We calculated the maximum gap near the Fermi level and change in volume per atom of 15 point defects in crystals that contain oxygen with PBEsol, using VASP. The results are shown in the table below.

```
crystal	crystal structure	defect	max. gap near the Fermi level (eV)	change in volume (%)
ZrTiO4	I-4m2	Pd-doped, cell of 30 atoms	1.37	0.520
W3MoO12	Pmm2	Ta-doped, cell of 32 atoms	0.64	0.921
HfO2	Pca2_1	12.5% N	2.66	1.396
Mg4ZnO5	R-3m	Al-doped, cell of 40 atoms	2.94	0.983
ZnSnO3	C2/m	8.33% N	0.31	0.938
BaSr7Ti8O24	Pm-3m	Y-doped, cell of 40 atoms	2.01	-0.603
LaNbO4	C2/c	N-doped, cell of 24 atoms	2.46	0.672
Rb3CuO2	P2_1/c	K-doped, cell of 24 atoms	1.51	-0.774
TaNbO5	Pmc2_1	Cl-doped, cell of 28 atoms	1.93	4.263
LaYO3	P3m1	16.7% Ca	4.10	0.583
Zr3HfO8	P-4m2	16.7% La	3.91	4.598
La2O3	P-3m1	Y-doped, cell of 30 atoms	3.80	-1.430
Mg3Al2O6	R3m	5.56% N	2.19	0.815
Ga2O3	C2/m	12.5% Hg	1.33	4.984
NbAlPb2O6	P4/mmm	16.7% F	1.76	1.626
```

The crystal with the largest change in volume per atom is Ga2O3 with 12.5% Hg (4.984 %), and the one with the smallest change in volume per atom is Y-doped La2O3 (-1.430 %). If we compare the maximum gap near the Fermi level with the change in volume per atom, no clear pattern appears. Knowing one of them here does not tell us much about the other. On average, the change in volume per atom is -0.058 % for the 3 crystals that contain lanthanum and 1.639 % for all the others.